Values of mean nearest-neighbour distance and transverse speed of sound were computed with PET-OMat-S in UPET 0.3.1 for 7 crystals that contain tantalum. They are listed below.

```
crystal    structure  mean nearest-neighbour distance (Å)  transverse speed of sound (km/s)
TaAl2Ag       I4/mmm                                 2.85                               2.3
TaNb3P3N          Pm                                 2.42                               3.8
TaW12Mo          P-1                                 2.75                               2.7
TaNbVC3         C2/m                                 2.17                               4.4
TaNbAs2           Cm                                 2.63                               3.0
TiTa4NbC4       C2/m                                 2.17                               3.3
Ta2SiGe       Pmc2_1                                 2.58                               2.4
```

The transverse speed of sound and the mean nearest-neighbour distance tend to change in opposite directions: crystals with a higher transverse speed of sound mostly have a smaller mean nearest-neighbour distance. One exception is TaNb3P3N. Its transverse speed of sound is higher than that of TiTa4NbC4 (3.8 km/s against 3.3 km/s), but its mean nearest-neighbour distance, 2.42 Å, is larger than that of TiTa4NbC4, 2.17 Å.